For 15 crystals that contain potassium, we calculated the density and minimum direct gap with WC, using SIESTA. The results are given below. No calculation enters the mean atomic mass, which is fixed by the chemical formula.

| crystal | mean atomic mass (u) | density (g/cm³) | minimum direct gap (eV) |
|---|---|---|---|
| K2PtCl6 (Fm-3m) | 54 | 3.536 | 1.6 |
| KNaO (half-Heusler) | 26 | 2.387 | 2.2 |
| KNa2Cl3 (Immm) | 32 | 2.093 | 5.0 |
| KInS2 (I4/mcm) | 55 | 3.629 | 2.2 |
| K2BrCl (R-3m) | 48 | 2.428 | 4.7 |
| K2PtC2 (P-3m1) | 59 | 4.220 | 1.0 |
| KAuS (Cmcm) | 89 | 5.617 | 2.3 |
| KTlO (C2/m) | 86 | 6.160 | 1.7 |
| KClO3 (R3m) | 25 | 2.572 | 4.5 |
| KNbO3 (C2/m) | 36 | 3.807 | 3.6 |
| Rb2K3Cl5 (C2/m) | 47 | 2.886 | 5.3 |
| K4CdBi2 (R-3m) | 98 | 3.575 | 0.5 |
| K2AgP (Cmcm) | 54 | 3.270 | 1.2 |
| K4ZnAs2 (C222_1) | 53 | 2.696 | 0.9 |
| KNaGeAs2 (Ima2) | 57 | 3.344 | 0.6 |

Where the mean atomic mass is higher, the density is usually higher too. K2AgP departs from this trend. Its mean atomic mass is higher than that of KNbO3 (54 u against 36 u), yet its density is lower (3.270 g/cm³ against 3.807 g/cm³). Despite its heavier atoms, K2AgP has the lower density. Its volume per atom is 27.55 Å³, compared with 15.70 Å³ for KNbO3. The density spans from 2.093 g/cm³ for KNa2Cl3 to 6.160 g/cm³ for KTlO.